## Summary of computed Fermi velocity and minimum optical phonon frequency for crystals that contain selenium

For 13 crystals that contain selenium, the Fermi velocity and minimum optical phonon frequency were calculated with LDA using SIESTA 5.4.2. The results are given in the table below. The mean atomic mass in the table was obtained from the chemical formula and was not a result of the calculations.

| crystal | mean Fermi velocity (×10⁵ m/s) | min. optical phonon at Γ (cm⁻¹) | mean atomic mass (u) |
|---|---|---|---|
| MgPbSeC (R3m) | 2.76 | 75.4 | 80.62 |
| Mn2TeSe (P-6m2) | 2.80 | 113.8 | 79.11 |
| Ni2TeSe (P4mm) | 3.71 | 112.3 | 80.99 |
| KGaSeO (Pmm2) | 3.93 | 58.9 | 50.95 |
| PdPtTeSe (Pmm2) | 4.01 | 75.4 | 127.02 |
| MgSe2 (I4/mmm) | 4.30 | -107.4 | 60.75 |
| CaCuSeO (Pmmm) | 5.30 | -186.6 | 49.65 |
| HgPbTeSe (R3m) | 5.44 | 65.8 | 153.59 |
| CaCuSe2 (P4/mmm) | 5.87 | -65.6 | 65.39 |
| GaSe (P6_3/mmc) | 6.46 | 22.1 | 74.35 |
| GeTeSe (P3m1) | 6.54 | 73.1 | 93.07 |
| CdGeSe (P3m1) | 7.16 | 95.3 | 88.00 |
| CuSe (P4_2/mmc) | 7.66 | 97.0 | 71.26 |

The Fermi velocity ranged from 2.76 ×10⁵ m/s for MgPbSeC to 7.66 ×10⁵ m/s for CuSe. The Fermi velocity and the minimum optical phonon frequency did not show any consistent trend with respect to each other in this set. The mean Fermi velocity was 6.28 ×10⁵ m/s among the 3 crystals that contain copper and 4.71 ×10⁵ m/s among those that did not.

Any negative phonon frequency in the table corresponds to an imaginary mode. For the structures concerned, this meant that they were not stable in the form studied.